### In-plane Young's modulus and band gap for a set of sheets that contain tellurium

Below are 10 sheets that contain tellurium. Their in-plane Young's modulus and band gap were calculated using PBE as implemented in GPAW.

| crystal | in-plane Young's modulus (N/m) | band gap (eV) |
|---|---|---|
| TiTe2 | 40.85 | 0.0 |
| CdSnTeSe | 16.37 | 0.7 |
| GaInTe3 | 48.09 | 0.2 |
| SbAsTeSe2 | 57.79 | 0.7 |
| TlGeTe | 63.17 | 0.0 |
| NbTeSe | 68.90 | 0.0 |
| TaMoTe4 | 60.63 | 0.0 |
| Ga6TeSe3S2 | 66.46 | 1.9 |
| Mo2TeSe3 | 96.60 | 1.3 |
| Y2Te3 | 54.67 | 1.2 |

Across these crystals, the in-plane Young's modulus shows no clear trend with the band gap. The in-plane Young's modulus ranges from 16.37 N/m for CdSnTeSe to 96.60 N/m for Mo2TeSe3.